### Mean nearest-neighbour distance and surface energy in a set of films with (110) faces

The table below lists the mean nearest-neighbour distance and surface energy of 12 films with (110) faces, calculated with SevenNet-l3i5 in SevenNet.

| crystal | crystal structure | film | mean nearest-neighbour distance (Å) | surface energy (J/m²) |
|---|---|---|---|---|
| SiO2(110) | rutile | 11.9 Å | 1.7414 | 1.12 |
| TiMoN(110) | Imma | 7.4 Å | 2.0169 | 2.20 |
| AlNi(110) | CsCl type | 4.1 Å | 2.4184 | 1.45 |
| Al2CoNi(110) | P4/mmm | 8.2 Å | 2.4340 | 1.57 |
| TiCoBi(110) | half-Heusler | 8.4 Å | 2.4713 | 1.23 |
| TaAlCo2(110) | Heusler | 8.3 Å | 2.4754 | 1.86 |
| Al2Cu(110) | antifluorite | 6.1 Å | 2.4838 | 1.24 |
| LiCl(110) | rock salt | 16.1 Å | 2.4849 | 0.30 |
| Cu3Pt(110) | Pmmm | 4.3 Å | 2.5737 | 1.45 |
| GdS(110) | rock salt | 3.9 Å | 2.7133 | 1.05 |
| TlBi(110) | zinc blende | 12.4 Å | 3.0263 | 0.18 |
| Sr(110) | bcc | 16.5 Å | 3.9830 | 0.14 |

Ordering the crystals by surface energy shows that the mean nearest-neighbour distance mostly runs the other way. Those with a higher surface energy usually have a smaller mean nearest-neighbour distance. Against this tendency, TaAlCo2(110) has a higher surface energy than SiO2(110) (1.86 J/m² and 1.12 J/m²) but a larger mean nearest-neighbour distance (2.4754 Å and 1.7414 Å). Among the entries, Sr(110) has the largest mean nearest-neighbour distance, at 3.9830 Å, and SiO2(110) has the smallest mean nearest-neighbour distance, at 1.7414 Å.